We calculated the minimum direct gaps of 13 crystals of three elements with HSE06@PBE as implemented in GPAW 26.7.0, and the values are collected in the table. These calculations were performed on structures previously relaxed with PBE. The mean atomic mass in the table was obtained from the chemical formula and was not a result of the calculations.

| crystal | structure | mean atomic mass (u) | minimum direct gap (eV) |
|---|---|---|---|
| Ga2InP3 | R3 | 57.86 | 1.5 |
| LiInTe2 | I-42d | 94.24 | 2.1 |
| CdZnS2 | R3m | 60.48 | 2.2 |
| Na3NbSe4 | I-43m | 59.72 | 2.3 |
| Rb2SnBr6 | Fm-3m | 85.45 | 2.3 |
| LiInO2 | P-6m2 | 38.44 | 2.3 |
| Zn2Ga2O5 | P6_3/mmc | 38.91 | 2.8 |
| AlInO3 | Cc | 37.96 | 4.0 |
| ZnBeO2 | I-42d | 26.60 | 4.4 |
| KSrBr3 | P4/mbm | 73.29 | 5.0 |
| Li6WO6 | R-3 | 24.73 | 5.1 |
| Zn3P2O8 | C2/c | 29.70 | 5.3 |
| GaPO4 | C222_1 | 27.45 | 6.3 |

In most cases, a larger minimum direct gap was accompanied by a lower mean atomic mass. For KSrBr3 and LiInO2, the relation was reversed: KSrBr3 had the larger minimum direct gap (5.0 eV, compared with 2.3 eV), yet its mean atomic mass (73.29 u) was higher than that of LiInO2 (38.44 u).